### Volume per atom and density of crystals of space group Cmmm

Table 1 lists the volume per atom and density of 12 crystals of space group Cmmm, calculated at the r2SCAN+D3(BJ)-ATM level with the unnamed plane-wave code. The column of mean atomic masses follows from the composition alone and required no calculation.

| crystal | volume per atom (Å³) | density (g/cm³) | mean atomic mass (u) |
|---|---|---|---|
| Si3GeO8 | 8.1 | 4.9 | 23.74 |
| ZrSi3O8 | 9.0 | 4.7 | 25.29 |
| SiGeO4 | 8.5 | 5.4 | 27.45 |
| ZrSiO4 | 10.2 | 5.0 | 30.55 |
| SnSiO4 | 9.8 | 6.0 | 35.13 |
| Sc2TaNbO8 | 11.8 | 5.8 | 40.98 |
| HfTiO4 | 11.4 | 7.0 | 48.39 |
| Ba3Ti2SnO9 | 13.1 | 6.5 | 51.36 |
| ScAuF4 | 16.2 | 5.4 | 52.99 |
| ZrHfO4 | 12.7 | 7.3 | 55.62 |
| Ta2O5 | 13.7 | 7.6 | 63.13 |
| ZrHf3N4 | 11.6 | 12.2 | 85.34 |

Across the table, density and mean atomic mass broadly rise together. Exceptions do occur. SnSiO4 has a higher density than ScAuF4 (6.0 g/cm³ against 5.4 g/cm³), yet its mean atomic mass is lower (35.13 u against 52.99 u).

ScAuF4 is less dense than SnSiO4 even though its atoms are heavier on average. The reason is the volume per atom, 16.2 Å³ for ScAuF4 against 9.8 Å³ for SnSiO4, which enters the density as the divisor of the mean atomic mass. At 12.2 g/cm³, the density of ZrHf3N4 is the highest in the table. That of ZrSi3O8, 4.7 g/cm³, is the lowest. The 3 crystals that contain hafnium have a mean density of 8.8 g/cm³, compared with 5.7 g/cm³ for the rest.